I run optB88-vdW calculations in SIESTA 5.4.2 for 12 crystals that contain molybdenum, and the table shows the resulting mean nearest-neighbour distance, density and formation energy. The column with the mean atomic mass needs no calculation beyond the formula. This kind of calculation leaves open whether each of these crystals can be made, and a few of them exist only on paper.

\begin{tabular}{lrrrr}
\hline
crystal & mean nearest-neighbour distance (Å) & mean atomic mass (u) & density (g/cm³) & formation energy (eV/atom) \\
\hline
WMoN2 (P-3m1) & 2.190 & 77 & 12.5 & -0.69 \\
W2MoO9 (P-3m1) & 1.915 & 51 & 6.0 & -2.29 \\
ReWMoO9 (P3m1) & 1.889 & 51 & 6.1 & -2.15 \\
Nb3MoSi8 (P2/m) & 2.686 & 50 & 5.6 & -0.32 \\
Ti2WMoSi8 (C222) & 2.527 & 50 & 5.8 & -0.34 \\
Ca2TiMoO6 (Fm-3m) & 2.112 & 32 & 4.4 & -3.19 \\
MoN (WC type) & 2.195 & 55 & 8.9 & -0.72 \\
ZrMoN2 (R-3m) & 2.238 & 54 & 8.0 & -1.37 \\
WMo (CsCl type) & 2.752 & 140 & 14.5 & -0.02 \\
Re2MoO9 (P-3m1) & 1.883 & 51 & 6.2 & -2.00 \\
Zr2HfMoN4 (Cm) & 2.258 & 64 & 8.9 & -1.56 \\
WMoSe4 (Cc) & 2.570 & 99 & 7.7 & -0.59 \\
\hline
\end{tabular}

The density and the mean atomic mass mostly go together. A higher density usually comes with a higher mean atomic mass. Compare MoN with WMoSe4. The density is 8.9 g/cm³ for MoN and 7.7 g/cm³ for WMoSe4. The mean atomic mass is 55 u and 99 u. So MoN has the higher density and yet the lower mean atomic mass. Density is mean atomic mass over volume per atom, so WMoSe4 ends up less dense than MoN despite its heavier atoms. Its volume per atom is 21.39 Å³, against 10.29 Å³ for MoN. Of the crystals in the table, 4 contain oxygen. Their mean density is 5.7 g/cm³, against 9.0 g/cm³ for the others. The density ranges from 4.4 g/cm³ for Ca2TiMoO6 up to 14.5 g/cm³ for WMo.